Crystals of space group P4/m that contain oxygen: density, lattice parameter a and band gap

The table lists density, lattice parameter a and band gap for 6 crystals of space group P4/m that contain oxygen. All values are calculated with PBEsol in VASP 6.6.1.

| crystal | density (g/cm³) | a (Å) | band gap (eV) |
|---|---|---|---|
| Li2NbBiO6 | 5.69 | 5.4755 | 0.00 |
| Sr2TiSnO6 | 5.79 | 5.5838 | 2.60 |
| Sr2ZrSnO6 | 5.90 | 5.7095 | 3.30 |
| Sr2ZrPbO6 | 6.65 | 5.7919 | 1.47 |
| Sr2HfSnO6 | 7.05 | 5.6917 | 3.51 |
| HfSnPb2O6 | 9.89 | 5.7144 | 2.30 |

Lattice parameter a ranges from 5.4755 Å for Li2NbBiO6 to 5.7919 Å for Sr2ZrPbO6. On the whole, the higher the density, the larger the lattice parameter a. Against the trend, Sr2HfSnO6 has a higher density than Sr2ZrSnO6, 7.05 g/cm³ against 5.90 g/cm³, while its lattice parameter a of 5.6917 Å is smaller than the 5.7095 Å of Sr2ZrSnO6. Lattice parameter a goes up and down along Sr2TiSnO6 5.5838 Å, Sr2ZrSnO6 5.7095 Å, Sr2HfSnO6 5.6917 Å, where one element moves down its group.